### Computed density and volume per atom for elemental crystals

For 9 elemental crystals, the table lists density and volume per atom. These are calculated values, obtained with r2SCAN in the unnamed plane-wave code.

| crystal | structure | density (g/cm³) | volume per atom (Å³) |
|---|---|---|---|
| Tl | Cmce | 10.1 | 33.7 |
| Tl | I4/mmm | 11.4 | 29.8 |
| Tl | fcc | 11.4 | 29.8 |
| Be | I4/mmm | 1.9 | 7.8 |
| Tl | R-3m | 11.4 | 29.8 |
| S | P3_221 | 2.0 | 26.1 |
| Rh | R-3m | 12.4 | 13.8 |
| Cd | P-1 | 8.3 | 22.6 |
| Pb | Cmce | 9.4 | 36.6 |

Pb has the largest volume per atom in the table, at 36.6 Å³, and Be the smallest, at 7.8 Å³. Comparing density with volume per atom across these crystals, I find no recognisable pattern. The density follows from two numbers: the mean atomic mass and the volume per atom. Dividing the first (in u) by the second (in Å³) and multiplying by 1.6605 gives it in g/cm³. The 4 crystals that contain thallium have a mean volume per atom of 30.8 Å³, compared with 21.4 Å³ for the rest.